Crystals of four elements compared by densities of states near the Fermi level

We ran r2SCAN+rVV10 calculations in VASP for 10 crystals of four elements, and the table gives their densities of states near the Fermi level. Structural relaxation was done beforehand, with r2SCAN. The mean atomic mass is not a result of the calculations. It follows directly from the formula.

| crystal | structure | mean atomic mass (u) | DOS within 0.2 eV of the Fermi level (states/eV per atom) |
|---|---|---|---|
| LiMgAuSn | F-43m | 87 | 0.1 |
| ZrTaNbSi6 | P2 | 59 | 0.2 |
| Ge2SnPb2C | I-4m2 | 115 | 0.2 |
| Ta2VWN4 | P3m1 | 82 | 0.2 |
| CoPt3Si3Ge | Pm | 100 | 0.3 |
| ZrHfTiS6 | P3m1 | 57 | 0.3 |
| TiTaNbC3 | I4mm | 60 | 0.3 |
| TaNbCN | Pm | 75 | 0.5 |
| Zr6AlSnC2 | Fm-3m | 72 | 0.6 |
| La2MgTlAg4 | P4/mmm | 117 | 0.7 |

No crystal here exceeds the density of states near the Fermi level of La2MgTlAg4, which is 0.7 states/eV per atom, and none falls below that of LiMgAuSn, which is 0.1 states/eV per atom. For these crystals, the density of states near the Fermi level and the mean atomic mass show no evident connection.